Computed values of lattice parameter c, lattice thermal conductivity at 300 K and band gap for crystals of space group I-42m

This table holds calculated lattice parameter c, lattice thermal conductivity at 300 K and band gap for 11 crystals of space group I-42m. I ran the calculations in VASP at the r2SCAN level.

```
crystal,c (Å),lattice thermal conductivity at 300 K (W/(m K)),band gap (eV)
ZrHf3O8,10.3746,3,5.023
Zr3HfO8,10.4276,4,4.693
MgIn2Se4,11.8770,6,1.545
MgGa2Se4,11.7799,11,1.670
MgAl2Se4,11.8513,13,2.690
Al3InSb4,12.5344,21,1.303
Al3InAs4,11.5408,28,1.854
Al3InP4,11.1303,30,2.013
Si7Sn,11.1389,43,0.641
Si7Ge,10.9337,62,0.686
Si7C,10.2424,97,0.588
```

The lattice thermal conductivity at 300 K ranges from 3 W/(m K) for ZrHf3O8 to 97 W/(m K) for Si7C. The lattice thermal conductivity at 300 K and the band gap tend to move in opposite directions, with some exceptions.

One deviation concerns Al3InP4 and MgIn2Se4: with 30 W/(m K) against 6 W/(m K), Al3InP4 has the higher lattice thermal conductivity at 300 K, yet its band gap, 2.013 eV, is larger than the 1.545 eV of MgIn2Se4. In the series Al3InP4 30 W/(m K), Al3InAs4 28 W/(m K), Al3InSb4 21 W/(m K), only one element changes, and the lattice thermal conductivity at 300 K decreases at every step.